For 8 crystals that contain manganese, the table reports the degree of spin polarisation near the Fermi level, formation energy and maximum atomic spin moment as calculated with PBEsol in the unnamed plane-wave code.

| crystal | structure | degree of spin polarisation (%) | formation energy (eV/atom) | max. spin moment of an atom (μB) |
|---|---|---|---|---|
| HfVMn2 | Heusler | 19 | -0.1480 | 0.483 |
| Mn2Fe2Co | Cm | 11 | 0.0197 | 1.032 |
| TaMnB2 | Amm2 | 35 | -0.6082 | 1.625 |
| MnReGe2 | P2_1 | 41 | -0.0564 | 1.825 |
| MnCoSb4 | P2/m | 35 | -0.1078 | 2.042 |
| MnZn3 | Cu3Au type | 12 | -0.0121 | 2.551 |
| MnFe4Co3 | Im-3m | 19 | 0.0283 | 2.569 |
| MnAg | CsCl type | 49 | 0.4154 | 3.856 |

At 0.4154 eV/atom, the formation energy of MnAg is the highest in the table. The lowest formation energy belongs to TaMnB2, with -0.6082 eV/atom. The table shows a tendency for the formation energy to be higher when the maximum atomic spin moment is larger. MnCoSb4 runs against this trend. Its maximum atomic spin moment is larger than that of Mn2Fe2Co (2.042 μB against 1.032 μB), yet its formation energy is lower (-0.1078 eV/atom against 0.0197 eV/atom).